The maximum shift of a host atom and maximum gap near the Fermi level given here for 7 silicon vacancies in crystals that contain carbon are results of PBE calculations carried out with GPAW.

| crystal | crystal structure | defect | max. shift of a host atom (Å) | max. gap near the Fermi level (eV) |
|---|---|---|---|---|
| Si2SnC3 | P3m1 | Si vacancy (site 2 of 2), cell of 23 atoms | 0.374 | 0.6 |
| Si4GeC5 | R3m | Si vacancy (site 3 of 4), cell of 39 atoms | 0.323 | 0.7 |
| HfSiC2 | R3m | Si vacancy, cell of 27 atoms | 0.545 | 0.6 |
| SiC7 | P-42m | Si vacancy, +0.8% biaxial strain in the (001) plane, cell of 31 atoms | 0.059 | 0.7 |
| TiSiC2 | P6_3mc | Si vacancy, cell of 31 atoms | 1.761 | 0.6 |
| Si5SnC6 | P3m1 | Si vacancy (site 3 of 5), cell of 35 atoms | 0.282 | 0.8 |
| SiC | wurtzite | Si vacancy, +1.5% biaxial strain in the (0001) plane, cell of 35 atoms | 0.232 | 1.9 |

The Si vacancy in TiSiC2 has the largest maximum shift of a host atom of the table, 1.761 Å, and the Si vacancy in SiC7 the smallest, 0.059 Å. A tendency is seen for the maximum shift of a host atom to be smaller in crystals whose maximum gap near the Fermi level is larger. This does not hold for the Si vacancy in Si5SnC6 and the Si vacancy in SiC7. The maximum gap near the Fermi level of the Si vacancy in Si5SnC6 is larger, 0.8 eV against 0.7 eV, while its maximum shift of a host atom is larger, 0.282 Å against 0.059 Å.